**Computed band gaps of crystals that contain oxygen**

Using ABINIT 10.8.3 at the PBEsol level, we obtain the band gaps of 6 crystals that contain oxygen, listed in the table. We take the crystal structures as relaxed with PBE and do not relax them again. The mean atomic mass does not come from the calculations. It follows from the formula.

| crystal | structure | band gap (eV) | mean atomic mass (u) |
|---|---|---|---|
| TaO2 | rutile | 0.000 | 71 |
| CoAgO2 | R-3m | 0.000 | 50 |
| Al2SnPbO6 | Imm2 | 0.702 | 48 |
| ZrHfSnO6 | P3m1 | 2.380 | 54 |
| TiO2 | P3_121 | 3.310 | 27 |
| Mg3P2O8 | P2_1/c | 5.066 | 20 |

The mean atomic mass and the band gap tend to run in opposite directions: where the mean atomic mass is higher, the band gap is usually smaller. A case that does not fit is the comparison of ZrHfSnO6 (mean atomic mass 54 u, band gap 2.380 eV) with CoAgO2 (mean atomic mass 50 u, band gap 0.000 eV), where the higher mean atomic mass is accompanied by a larger band gap. Band gaps calculated with PBEsol are usually smaller than measured gaps.